**Point defects in crystals that contain tantalum: calculated change in volume per atom, density of states near the Fermi level and distance to the site's neighbours**

Calculated values of the change in volume per atom, density of states near the Fermi level and distance to the site's neighbours are presented for 14 point defects in crystals that contain tantalum. The calculations were carried out with the unnamed code at the r2SCAN level.

```
crystal      crystal structure                      defect  change in volume (%)  DOS within 0.4 eV of the Fermi level (states/eV per atom)  mean distance to neighbours (Å)
Ta4NbC4                   I4/m   N-doped, cell of 36 atoms                  -0.4                                                      0.325                           2.2241
TaNb2N3                   Amm2                     11.1% W                  -0.3                                                      0.066                           2.1954
Ta2Si                   I4/mcm  Cu-doped, cell of 24 atoms                  -0.1                                                      0.536                           2.5996
Ti2Ta2Si3Ge                 Pm  Ga-doped, cell of 32 atoms                   0.0                                                      0.525                           2.7241
Hf2Ta3Nb3C8                 Cm                     6.25% O                   0.0                                                      0.273                           2.3547
Ti2TaCo3                    Cm                    16.7% Nb                   0.1                                                      0.888                           2.7219
TaWC                      P3m1   O-doped, cell of 27 atoms                   0.3                                                      0.382                           2.2402
Ta5W4Mo                 P4/mmm  Hf-doped, cell of 40 atoms                   0.4                                                      0.779                           2.8235
TaWMo                     I4mm                      20% Nb                   0.7                                                      0.475                           2.9710
TaNb2Co3                P4/mmm  Zr-doped, cell of 24 atoms                   1.0                                                      0.473                           2.7211
Ta2GaC                P6_3/mmc  Zr-doped, cell of 32 atoms                   1.0                                                      0.335                           2.2649
HfTaNbC3                  I4mm  Sn-doped, cell of 30 atoms                   1.2                                                      0.274                           2.2952
TaNbN2                    Imm2   S-doped, cell of 32 atoms                   2.7                                                      0.088                           2.3358
TaWO4                     Cmmm                    12.5% Br                  20.2                                                      0.356                           2.6810
```

The highest density of states near the Fermi level in the table belongs to Ti2TaCo3 with 16.7% Nb (0.888 states/eV per atom), and the lowest to TaNb2N3 with 11.1% W (0.066 states/eV per atom). A larger distance to the site's neighbours is, for the most part, accompanied by a higher density of states near the Fermi level. Comparing Hf2Ta3Nb3C8 with 6.25% O with O-doped TaWC illustrates a departure from the trend. With a distance to the site's neighbours of 2.3547 Å against 2.2402 Å, Hf2Ta3Nb3C8 with 6.25% O might be expected to follow the pattern, yet its density of states near the Fermi level of 0.273 states/eV per atom is lower than the 0.382 states/eV per atom found for O-doped TaWC. A second counter-example is provided by TaWMo with 20% Nb and Ti2TaCo3 with 16.7% Nb, where TaWMo with 20% Nb has the larger distance to the site's neighbours (2.9710 Å and 2.7219 Å, respectively) but its density of states near the Fermi level is lower (0.475 states/eV per atom and 0.888 states/eV per atom, respectively).